Calculated substitution energy, change in volume per atom and distance to the site's neighbours of point defects in crystals that contain nitrogen

We have now completed PET-OMat-S calculations in UPET 0.3.1 for 8 point defects in crystals that contain nitrogen, and the table below gives the resulting substitution energy, change in volume per atom and distance to the site's neighbours for each of them.

```
crystal    crystal structure                      defect  substitution energy (eV)  change in volume (%)  mean distance to neighbours (Å)
Hf2TiNbN4               P2/m  Bi-doped, cell of 32 atoms                      7.97                 2.868                           2.3663
Ge3N4                 P6_3/m   C-doped, cell of 28 atoms                      2.48                 1.153                           1.9062
TiCrN2                  R-3m  Ta-doped, cell of 28 atoms                      1.41                 1.077                           2.1174
ScN                rock salt   Y-doped, cell of 54 atoms                      0.87                 1.061                           2.3318
BN               zinc blende   C-doped, cell of 54 atoms                      4.16                 0.720                           1.5688
MoN                 P6_3/mmc  Cr-doped, cell of 32 atoms                     -0.08                -1.196                           2.1166
InN                rock salt  Mn-doped, cell of 32 atoms                      0.07                -1.668                           2.1573
Mg2InSbN4             Pmn2_1  As-doped, cell of 32 atoms                     -0.40                -2.024                           1.8506
```

In most cases, the crystals whose substitution energy is higher are also those whose change in volume per atom is larger. Against this trend, C-doped BN combines a higher substitution energy than Ta-doped TiCrN2 (4.16 eV versus 1.41 eV) with a change in volume per atom that is smaller (0.720 % versus 1.077 %). All defects considered here are neutral, with energies given for atoms exchanged with the pure elements.